This memo covers 9 crystals of three elements. Their maximum atomic spin moment and Poisson's ratio come from BEEF-vdW calculations run in VASP and are given in the table that follows. The mean atomic mass follows from the formula, so it does not depend on the method used.

```
crystal            max. spin moment of an atom (μB)  Poisson's ratio  mean atomic mass (u)
FeCo2Pb (Heusler)                               3.0             0.35                 95.23
Fe2CoPb (F-43m)                                 2.8             0.36                 94.46
Fe2CoSn (F-43m)                                 2.7             0.32                 72.33
InFeCo2 (Heusler)                               2.8             0.32                 72.13
GaFeCo2 (Heusler)                               2.8             0.30                 60.86
Fe2CoGe (F-43m)                                 2.7             0.31                 60.81
ZnFeCo2 (Heusler)                               2.7             0.32                 59.77
TiCr3N4 (Pm-3m)                                 2.6             0.22                 32.49
Ti3CrN4 (Pm-3m)                                 2.4             0.23                 31.45
```

Sorting by mean atomic mass and by Poisson's ratio gives broadly similar orders, since crystals with a higher mean atomic mass tend to have a higher Poisson's ratio. When GaFeCo2 and ZnFeCo2 are compared, the tendency is reversed: GaFeCo2 has the higher mean atomic mass, 60.86 u against 59.77 u, yet its Poisson's ratio is lower, 0.30 against 0.32.